**Density of states near the Fermi level, change in volume per atom and distance to the site's neighbours of point defects in crystals that contain silicon**

Listed below are 16 point defects in crystals that contain silicon with their density of states near the Fermi level, change in volume per atom and distance to the site's neighbours, all calculated in VASP 6.6.1 with PBE.

```json
[
  {"crystal": "ZrSi", "crystal structure": "Pnma", "defect": "25% Nb, −0.75% biaxial strain in the (010) plane", "DOS within 0.4 eV of the Fermi level (states/eV per atom)": 0.40, "change in volume (%)": -1.851, "mean distance to neighbours (Å)": 2.7416},
  {"crystal": "PdPtSi", "crystal structure": "half-Heusler", "defect": "Fe-doped, cell of 24 atoms", "DOS within 0.4 eV of the Fermi level (states/eV per atom)": 0.34, "change in volume (%)": -1.556, "mean distance to neighbours (Å)": 2.3573},
  {"crystal": "CaMnSi", "crystal structure": "P4/nmm", "defect": "12.5% Fe", "DOS within 0.4 eV of the Fermi level (states/eV per atom)": 0.70, "change in volume (%)": -0.938, "mean distance to neighbours (Å)": 2.3712},
  {"crystal": "Hf5Si3", "crystal structure": "P6_3/mcm", "defect": "5% Nb", "DOS within 0.4 eV of the Fermi level (states/eV per atom)": 0.54, "change in volume (%)": -0.555, "mean distance to neighbours (Å)": 3.1615},
  {"crystal": "LaFeSi", "crystal structure": "P4/nmm", "defect": "Ni-doped, cell of 24 atoms", "DOS within 0.4 eV of the Fermi level (states/eV per atom)": 0.80, "change in volume (%)": -0.039, "mean distance to neighbours (Å)": 2.3783},
  {"crystal": "HfTaPd2Si4", "crystal structure": "Pm", "defect": "25% Pt, −1% biaxial strain in the (100) plane", "DOS within 0.4 eV of the Fermi level (states/eV per atom)": 0.38, "change in volume (%)": 0.050, "mean distance to neighbours (Å)": 2.6054},
  {"crystal": "ZrHf2TiSi4", "crystal structure": "Pm", "defect": "As-doped, cell of 32 atoms", "DOS within 0.4 eV of the Fermi level (states/eV per atom)": 0.34, "change in volume (%)": 0.403, "mean distance to neighbours (Å)": 2.7155},
  {"crystal": "YbScSi2", "crystal structure": "Amm2", "defect": "12.5% Ga, +0.75% biaxial strain in the (100) plane", "DOS within 0.4 eV of the Fermi level (states/eV per atom)": 0.60, "change in volume (%)": 0.958, "mean distance to neighbours (Å)": 2.4934},
  {"crystal": "Ni2Si", "crystal structure": "Pnma", "defect": "25% Al", "DOS within 0.4 eV of the Fermi level (states/eV per atom)": 0.44, "change in volume (%)": 0.998, "mean distance to neighbours (Å)": 2.4728},
  {"crystal": "YNi2Si2", "crystal structure": "I4/mmm", "defect": "25% Cu", "DOS within 0.4 eV of the Fermi level (states/eV per atom)": 0.51, "change in volume (%)": 1.211, "mean distance to neighbours (Å)": 2.3634},
  {"crystal": "TiSi2", "crystal structure": "Cmcm", "defect": "10% Hf", "DOS within 0.4 eV of the Fermi level (states/eV per atom)": 0.30, "change in volume (%)": 1.591, "mean distance to neighbours (Å)": 2.7309},
  {"crystal": "TiSi", "crystal structure": "Pnma", "defect": "25% Ge", "DOS within 0.4 eV of the Fermi level (states/eV per atom)": 0.43, "change in volume (%)": 2.137, "mean distance to neighbours (Å)": 2.6272},
  {"crystal": "Zr3Cu4Si2", "crystal structure": "P-62m", "defect": "In-doped, cell of 27 atoms", "DOS within 0.4 eV of the Fermi level (states/eV per atom)": 0.44, "change in volume (%)": 2.469, "mean distance to neighbours (Å)": 2.6056},
  {"crystal": "PtIrSi2", "crystal structure": "Pmn2_1", "defect": "Bi-doped, cell of 32 atoms", "DOS within 0.4 eV of the Fermi level (states/eV per atom)": 0.19, "change in volume (%)": 3.168, "mean distance to neighbours (Å)": 2.7840},
  {"crystal": "Si3C", "crystal structure": "R3m", "defect": "In-doped, cell of 28 atoms", "DOS within 0.4 eV of the Fermi level (states/eV per atom)": 0.14, "change in volume (%)": 3.265, "mean distance to neighbours (Å)": 2.3472},
  {"crystal": "VSiC2", "crystal structure": "P3m1", "defect": "25% P", "DOS within 0.4 eV of the Fermi level (states/eV per atom)": 0.61, "change in volume (%)": 10.163, "mean distance to neighbours (Å)": 2.3256}
]
```

The change in volume per atom ranges from -1.851 % for ZrSi with 25% Nb to 10.163 % for VSiC2 with 25% P. No clear link between the density of states near the Fermi level and the change in volume per atom appears in these data. For YbScSi2 with 12.5% Ga and VSiC2 with 25% P, the density of states near the Fermi level is close, at 0.60 states/eV per atom and 0.61 states/eV per atom. The change in volume per atom, at 0.958 % and 10.163 %, is not.